This table gives calculated volume per atom and longitudinal speed of sound for 8 crystals of two elements. The method is Tersoff, and the program is LAMMPS.

| crystal | structure | volume per atom (Å³) | longitudinal speed of sound (km/s) |
|---|---|---|---|
| SiGe11 | Cm | 22.4 | 5.499 |
| Si9Ge | I-4 | 20.3 | 7.885 |
| SiC7 | P-43m | 6.7 | 15.493 |
| SiGe7 | P-43m | 22.3 | 5.572 |
| Si7Ge3 | Imm2 | 20.8 | 7.027 |
| Si5Ge9 | R3m | 21.7 | 6.044 |
| SiGe9 | I-4m2 | 22.3 | 5.529 |
| Si7Ge3 | R3m | 20.8 | 7.001 |

Crystals with a higher longitudinal speed of sound mostly have a smaller volume per atom. The highest longitudinal speed of sound belongs to SiC7 (15.493 km/s), the lowest longitudinal speed of sound to SiGe11 (5.499 km/s).